Calculations with PBE+D4 in VASP provide the layer spacing, energy above the bulk and mean nearest-neighbour distance of 6 sheets that contain bismuth, which are set out in the table below.

| crystal | form | layer spacing (Å) | energy above the bulk (J/m²) | mean nearest-neighbour distance (Å) |
|---|---|---|---|---|
| BiClO | 2 layers | 7.450 | 0.40 | 2.57 |
| Bi2Se3 | 3 layers | 9.509 | 0.39 | 2.90 |
| Bi2Te3 | 3 layers | 10.147 | 0.44 | 3.10 |
| AlBiS3 | 3 layers | 9.388 | 0.41 | 2.42 |
| BiTeI | 2 layers | 6.873 | 0.32 | 3.11 |
| Bi2Te2Se | 3 layers | 9.945 | 0.42 | 3.05 |

As a rough tendency, rather than a strict rule, the layer spacing is larger for those crystals whose energy above the bulk is higher. The comparison between BiClO and Bi2Se3 does not fit this picture. The energy above the bulk of BiClO is 0.40 J/m², higher than the 0.39 J/m² of Bi2Se3, but the layer spacing of BiClO is smaller, at 7.450 Å compared with 9.509 Å. Within this set, Bi2Te3 has the highest energy above the bulk, at 0.44 J/m², whereas BiTeI has the lowest energy above the bulk, at 0.32 J/m².